For 12 crystals that contain aluminium, the band gap, volume per atom, effective hole mass and density were calculated with rev-vdW-DF2, using CP2K 2026.2. The results are given in the table below.

| crystal | structure | band gap (eV) | volume per atom (Å³) | hole mass (mₑ) | density (g/cm³) |
|---|---|---|---|---|---|
| Al3AsP2 | I-4m2 | 1.5 | 21.57 | 0.308 | 2.8 |
| Al2SeS | P-6m2 | 1.2 | 23.49 | 0.492 | 2.9 |
| AlGaCdS4 | I-4 | 2.3 | 22.64 | 0.498 | 3.5 |
| Al2GaAs2P | Imm2 | 1.5 | 22.64 | 0.239 | 3.7 |
| Al2In2SbP3 | Amm2 | 0.4 | 25.68 | 0.162 | 4.0 |
| ScAlN2 | R-3m | 0.8 | 9.90 | 0.482 | 4.2 |
| Al3GaInSb5 | Cm | 0.4 | 31.30 | 0.085 | 4.6 |
| AlInTe2 | P-6m2 | 0.6 | 34.47 | 0.224 | 4.8 |
| YAlGaN3 | P2_1 | 2.4 | 13.05 | 1.371 | 4.8 |
| Sc2Al2InN5 | C2/m | 1.2 | 10.58 | 0.504 | 5.2 |
| Al2GaN3 | I4/mmm | 2.3 | 8.87 | 0.729 | 5.2 |
| YAl2Ga2InN6 | P1 | 1.8 | 12.84 | 1.318 | 5.2 |

The largest effective hole mass in the table belongs to YAlGaN3 (1.371 mₑ), and the smallest belongs to Al3GaInSb5 (0.085 mₑ). In most cases, a larger effective hole mass goes together with a larger band gap. Compare Al2SeS and Al3AsP2: the effective hole mass is larger for Al2SeS (0.492 mₑ as opposed to 0.308 mₑ), yet the band gap of Al2SeS is smaller, at 1.2 eV against 1.5 eV. Two crystals with nearly equal effective hole mass are AlGaCdS4 (0.498 mₑ) and Sc2Al2InN5 (0.504 mₑ). Their band gap still differs clearly: 2.3 eV for AlGaCdS4, 1.2 eV for Sc2Al2InN5. The 5 crystals that contain nitrogen have a mean effective hole mass of 0.881 mₑ. For the others, the mean is 0.287 mₑ.

It should be kept in mind that some of these crystals exist only on paper. Calculations like these cannot show whether they can be made.